### Results for sheets that contain sulfur: net spin moment per atom and density of states near the Fermi level

We calculate net spin moment per atom and density of states near the Fermi level for 11 sheets that contain sulfur with rev-vdW-DF2, running VASP, and list the results below.

| crystal | form | net moment per atom (μB) | DOS within 0.2 eV of the Fermi level (states/eV per atom) |
|---|---|---|---|
| CrBiS2Br2 | 2 layers | 0.5 | 0.24 |
| MnGa2S4 | single layer | 0.6 | 0.33 |
| TiCrS4 | 2 layers | 0.3 | 0.34 |
| HfCrTe2S2 | single layer | 0.4 | 0.39 |
| CrSbS3 | 3 layers | 0.6 | 0.45 |
| MnSiS3 | single layer | 0.5 | 0.45 |
| FeC2S2N2 | 2 layers | 0.6 | 0.45 |
| VS2 | 3 layers | 0.3 | 0.50 |
| TiMnS2Br2 | single layer | 0.8 | 0.55 |
| Ga2FeS4 | 2 layers | 0.5 | 0.61 |
| NiSO | turned 180°, O over S | 0.3 | 0.91 |

For the density of states near the Fermi level, NiSO leads the table with 0.91 states/eV per atom, and CrBiS2Br2 comes last with 0.24 states/eV per atom. For this set, knowing the density of states near the Fermi level tells us little about the net spin moment per atom. Among these crystals, 4 contain chromium. Their density of states near the Fermi level averages 0.35 states/eV per atom, while the rest average 0.54 states/eV per atom.